We list 18 films with (10-10) faces in the table below. Each row shows the mean nearest-neighbour distance and surface energy of one crystal. These values were computed with PET-OMat-S in UPET.

| crystal | crystal structure | film | mean nearest-neighbour distance (Å) | surface energy (J/m²) |
|---|---|---|---|---|
| InP(10-10) | NiAs type | 13.4 Å | 2.76 | 0.5 |
| MgAl2AgAu2(10-10) | P-3m1 | 7.8 Å | 2.64 | 0.9 |
| AlCu(10-10) | R-3m | 6.4 Å | 2.50 | 1.1 |
| VP(10-10) | NiAs type | 10.9 Å | 2.35 | 1.6 |
| AlCo(10-10) | R-3m | 5.4 Å | 2.39 | 1.7 |
| TaAl(10-10) | R-3m | 6.8 Å | 2.79 | 1.7 |
| NbN(10-10) | NiAs type | 10.3 Å | 2.19 | 1.8 |
| Ti(10-10) | hcp | 10.2 Å | 2.85 | 1.8 |
| ZrRuAs(10-10) | P-62m | 5.7 Å | 2.58 | 1.9 |
| Ti2Ga(10-10) | P6_3/mmc | 11.6 Å | 2.63 | 2.0 |
| Ni(10-10) | hcp | 4.2 Å | 2.41 | 2.0 |
| TaN(10-10) | P-62m | 16.6 Å | 2.09 | 2.1 |
| AlN(10-10) | wurtzite | 10.7 Å | 1.85 | 2.2 |
| TaCo2(10-10) | P6_3/mmc | 8.3 Å | 2.45 | 2.6 |
| Ta2GaC(10-10) | P6_3/mmc | 8.0 Å | 2.29 | 2.7 |
| Nb2C(10-10) | CdI2 type | 10.8 Å | 2.17 | 2.8 |
| Ta2NbN3(10-10) | P-62m | 4.5 Å | 2.00 | 2.8 |
| ZrHfC2(10-10) | R-3m | 4.8 Å | 2.16 | 3.6 |

Among these crystals, the surface energy is highest for ZrHfC2(10-10) (3.6 J/m²). It is lowest for InP(10-10) (0.5 J/m²). Crystals with a higher surface energy mostly have a smaller mean nearest-neighbour distance. Ti2Ga(10-10) and VP(10-10) go against this tendency. The surface energy of Ti2Ga(10-10) is higher, at 2.0 J/m² against 1.6 J/m². Yet its mean nearest-neighbour distance is larger, at 2.63 Å against 2.35 Å. Likewise, TaCo2(10-10) has a higher surface energy than NbN(10-10), with 2.6 J/m² against 1.8 J/m². Despite this, the mean nearest-neighbour distance of TaCo2(10-10) is larger than that of NbN(10-10), with 2.45 Å against 2.19 Å. Of the crystals in the table, 3 contain carbon. For these, the surface energy averages 3.0 J/m². For the rest, it averages 1.8 J/m².